The table lists 10 crystals of space group Pnma with their volume per atom and density, calculated with WC in SIESTA.

\begin{tabular}{lrr}
\hline
crystal & volume per atom (Å³) & density (g/cm³) \\
\hline
NiSi & 11.92 & 6.0 \\
KBaI3 & 47.04 & 3.9 \\
PtSi & 15.12 & 12.3 \\
CaCl2 & 21.96 & 2.8 \\
CaTiO3 & 11.10 & 4.1 \\
CoWP & 12.00 & 12.6 \\
TiPtSi & 14.65 & 10.2 \\
PdSi & 14.72 & 7.6 \\
TiCoSi & 12.73 & 5.9 \\
CaF2 & 12.08 & 3.6 \\
\hline
\end{tabular}

CoWP has the highest density (12.6 g/cm³) and CaCl2 the lowest density (2.8 g/cm³). In this set, the density and the volume per atom appear unrelated. The mean atomic mass in u, divided by the volume per atom in Å³ and multiplied by 1.6605, gives the density in g/cm³. A mean density of 3.5 g/cm³ is found for the 3 crystals that contain calcium, against 8.4 g/cm³ for the rest.